### Young's modulus, longitudinal speed of sound and elastic constant C12 across crystals of three elements

Using UPET 0.3.1 at the PET-OMat-S level, we have calculated the Young's modulus, longitudinal speed of sound and elastic constant C12 of 18 crystals of three elements, and the table below sets them side by side.

```
crystal	Young's modulus (GPa)	longitudinal speed of sound (km/s)	C12 (GPa)
V2FeRu (P4/mmm)	210.4	6.186	154.93
TiZnO3 (R-3)	126.6	6.779	152.26
CoRuSi (half-Heusler)	86.9	5.245	146.15
W2MoSi6 (I4/mmm)	385.6	7.062	139.65
Nb2Co3Ni (P6_3/mmc)	203.1	5.706	137.27
Fe5GeB2 (I4/mcm)	239.2	6.226	131.10
V3In2N (P4_132)	172.5	5.596	116.27
WMoC (I4_1md)	396.2	6.117	108.15
MnRu3Ge4 (R3)	174.1	5.039	107.05
GdCo3Ni2 (P6/mmm)	152.7	4.829	105.96
HfTiSi (P-62m)	189.3	5.391	85.12
MnFeCo6 (Fm-3m)	185.3	4.879	79.77
Sn2PN (R-3m)	107.6	4.745	76.05
Cu2AuSn3 (P-3m1)	68.0	3.464	63.36
BeFeCo2 (P4/mmm)	244.4	6.310	60.59
AuIrSe2 (R-3m)	77.2	3.629	51.55
BaCuSn3 (I4mm)	44.4	3.204	46.11
Mg5Te4S (R3m)	32.6	3.886	27.54
```

In most cases, a crystal with a higher longitudinal speed of sound also has a higher elastic constant C12, though this should be read as a tendency rather than a strict rule. The tendency does not hold for BeFeCo2 and CoRuSi. With a higher longitudinal speed of sound (6.310 km/s against 5.245 km/s), BeFeCo2 still has a lower elastic constant C12 (60.59 GPa against 146.15 GPa).

The elastic constant C12 is highest for V2FeRu, where it reaches 154.93 GPa, and lowest for Mg5Te4S, where it comes to 27.54 GPa. Among the crystals, 3 contain tin. Their elastic constant C12 averages 61.84 GPa, and that of the others averages 106.89 GPa.